Calculated bulk modulus, estimated Vickers hardness and band gap of crystals of space group P3m1

The following table contains calculated values of the bulk modulus, estimated Vickers hardness and band gap for 17 crystals of space group P3m1. The calculations were performed in VASP 6.6.1 with r2SCAN.

| crystal | bulk modulus (GPa) | estimated Vickers hardness (GPa) | band gap (eV) |
|---|---|---|---|
| B2PN | 225.8 | 30 | 0.7 |
| GaB2PN2 | 212.9 | 17 | 1.0 |
| B3P2N | 199.6 | 23 | 1.1 |
| Ga2InN3 | 169.1 | 12 | 0.8 |
| Si2C | 147.5 | 14 | 0.0 |
| Al3AsPN | 100.0 | 7 | 0.0 |
| AlBSbP | 92.6 | 10 | 0.9 |
| Al2GaP3 | 89.9 | 8 | 1.9 |
| Al2InP3 | 82.7 | 7 | 1.6 |
| AlIn2P3 | 74.2 | 6 | 1.7 |
| In2BAsP2 | 73.4 | 3 | 0.0 |
| AlIn3As3N | 71.0 | 5 | 0.0 |
| Al2InAs3 | 69.3 | 6 | 1.4 |
| Ga5InAs6 | 69.0 | 6 | 0.4 |
| Ga2InAs3 | 65.1 | 6 | 0.3 |
| GaIn2SbP2 | 62.8 | 5 | 0.4 |
| AlIn3Sb3N | 52.8 | 2 | 0.0 |

Of the crystals in the table, B2PN has the highest bulk modulus, at 225.8 GPa, and AlIn3Sb3N has the lowest, at 52.8 GPa. As a rule, though not without exceptions, the crystals with the higher bulk modulus are also those with the higher estimated Vickers hardness. One exception is In2BAsP2, compared with Ga2InAs3. Although the bulk modulus of In2BAsP2 is higher (73.4 GPa against 65.1 GPa), its estimated Vickers hardness (3 GPa) is lower than that of Ga2InAs3 (6 GPa). Another case of this kind is found in AlIn3As3N and Ga5InAs6. The bulk modulus of AlIn3As3N, 71.0 GPa, is higher than that of Ga5InAs6, 69.0 GPa. Nevertheless, the estimated Vickers hardness of AlIn3As3N (5 GPa) is lower than that of Ga5InAs6 (6 GPa). The 10 crystals that contain indium have a mean bulk modulus of 78.9 GPa, compared with 152.6 GPa for the remaining crystals.